## Crystals of space group R3m: band gaps

For 13 crystals of space group R3m, the band gaps below were calculated with PW91 in FLEUR MaX-R8.1. All crystal structures had first been relaxed with PBE+D3(BJ). Unlike the other columns, the mean atomic mass comes from the formula, not from the calculations.

\begin{tabular}{lrr}
\hline
crystal & mean atomic mass (u) & band gap (eV) \\
\hline
InTe & 121 & 0.20 \\
LiAsNF & 29 & 1.50 \\
Sb2Te2Se & 116 & 0.19 \\
SiGeN2 & 32 & 1.76 \\
BiSbTe2S & 124 & 0.18 \\
AgAsNF & 54 & 0.85 \\
MoSeS & 69 & 0.66 \\
WSeS & 98 & 0.82 \\
ReSeS & 99 & 0.00 \\
ScBiTe2S & 108 & 0.31 \\
Bi2TeSeS & 131 & 0.22 \\
NaAsNF & 33 & 1.57 \\
Bi2Te2S & 141 & 0.60 \\
\hline
\end{tabular}

At 1.76 eV, the band gap of SiGeN2 is the largest. At 0.00 eV, that of ReSeS is the smallest. Where the mean atomic mass is higher, the band gap tends to be smaller. The tendency does not hold for Bi2Te2S against ReSeS. With a mean atomic mass of 141 u against 99 u, Bi2Te2S still has a band gap of 0.60 eV, which is larger than the 0.00 eV of ReSeS. With almost equal mean atomic mass, 98 u for WSeS and 99 u for ReSeS, the two still differ clearly in band gap, 0.82 eV against 0.00 eV. Those that contain nitrogen, 4 in all, average 1.42 eV in band gap. The remaining crystals average 0.35 eV.